### Elastic constant C33 and density calculated for crystals of three elements

Using SIESTA 5.4.2, we computed the elastic constant C33 and density of 17 crystals of three elements at the PBE level. The results are listed in the table.

```
crystal  structure  C33 (GPa)  density (g/cm³)
Rb5ICl4     P4/mmm      34.67              3.0
KLiS      P6_3/mmc      38.37              1.8
HgCdTe2      P-4m2      55.91              6.6
NaInSe2       R-3m      56.62              4.9
Li2CuS2      P-4m2      58.15              2.7
NaLaO2    I4_1/amd      90.69              4.8
Al4As3P      I-42m     108.47              3.3
ScAuF4        R-3m     125.33              6.3
CdCu2Sn      P-6m2     125.76              7.7
ZrAl2Cu     P4/nmm     153.97              5.1
FeAgAs      P4/nmm     177.81              8.4
NaCdO2      P4/mmm     182.74              5.4
MgSnN2        P3m1     191.74              4.8
MgHfO3         R32     237.55              7.0
WSiGe         I4mm     400.55             10.7
W3P2C          R32     519.52             12.9
TaVN2        P-6m2     838.65             10.9
```

- For the majority of entries, a crystal whose elastic constant C33 is higher than that of another also has a higher density.
- This trend is not without exceptions. MgSnN2 has a higher elastic constant C33 than HgCdTe2 (191.74 GPa against 55.91 GPa), yet its density is lower (4.8 g/cm³ against 6.6 g/cm³).
- Of all entries, the elastic constant C33 is highest for TaVN2, at 838.65 GPa, and lowest for Rb5ICl4, at 34.67 GPa.

Because PBE tends to overestimate volumes slightly, the resulting densities are usually slightly too low.